# Results for crystals with the fluorite structure: effective hole mass, density, minimum direct gap and lattice parameter a

The table below lists the effective hole mass, density, minimum direct gap and lattice parameter a of 6 crystals with the fluorite structure, as they were calculated with PBE in CP2K 2026.2.

```
crystal  hole mass (mₑ)  density (g/cm³)  minimum direct gap (eV)  a (Å)
CaF2                2.0             3.04                     7.29  5.545
MgF2                2.1             3.24                     6.55  5.038
SrI2                0.6             4.27                     3.48  8.097
TiO2                0.6             4.69                     1.79  4.837
ZrO2                0.7             6.06                     3.79  5.130
CeO2                1.5             6.96                     2.11  5.478
```

Crystals that contain oxygen, of which there were 3, had a mean effective hole mass of 0.9 mₑ, compared with 1.6 mₑ for all others. Where the effective hole mass was larger, the minimum direct gap was mostly larger too. This did not hold for MgF2 and CaF2. The effective hole mass of MgF2 was larger (2.1 mₑ against 2.0 mₑ), while its minimum direct gap was smaller (6.55 eV against 7.29 eV).